Using PET-OMat-S+D3(BJ) in UPET, we calculated the minimum optical phonon frequency, volume per atom and maximum zone-centre phonon frequency without LO shift of 10 crystals that contain zirconium, and the results are collected in the table below. The mean atomic mass is given by the formula of each crystal, not by the calculations.

```
crystal                min. optical phonon at Γ (cm⁻¹)  mean atomic mass (u)  volume per atom (Å³)  max. phonon at Γ, no LO shift (cm⁻¹)
Zr3Si6Ge3N16 (P1)                               105.61                 31.58                 12.37                                 992.0
Zr3Si3N8 (R3)                                   105.44                 33.57                 11.71                                 902.5
ZrSnN2Cl2 (C2/m)                                 52.34                 51.47                 17.46                                 662.5
ZrVSnS6 (P3m1)                                   27.73                 50.36                 20.38                                 374.1
ZrSiTe (P4/nmm)                                 102.90                 82.30                 20.26                                 347.7
ZrSn2Se2S4 (P3m1)                                24.09                 68.31                 23.25                                 345.7
ZrSn3Se5S3 (Pm)                                  26.28                 78.20                 24.36                                 313.0
ZrHfSnSe6 (P3m1)                                 21.12                 95.81                 24.85                                 262.0
ZrNiSn (half-Heusler)                           202.73                 89.54                 18.62                                 234.4
ZrPtGe (half-Heusler)                           177.46                119.64                 19.34                                 212.3
```

The maximum zone-centre phonon frequency without LO shift spans the range from 212.3 cm⁻¹ for ZrPtGe to 992.0 cm⁻¹ for Zr3Si6Ge3N16. A higher maximum zone-centre phonon frequency without LO shift tends to go with a lower mean atomic mass in this table. One pair that breaks the pattern is ZrSnN2Cl2 and ZrVSnS6. Although ZrSnN2Cl2 has a higher maximum zone-centre phonon frequency without LO shift (662.5 cm⁻¹, compared with 374.1 cm⁻¹ for ZrVSnS6), its mean atomic mass is higher (51.47 u, compared with 50.36 u). Not all of these crystals have necessarily been made, and calculations like these cannot show whether they can be. Some exist only in theory.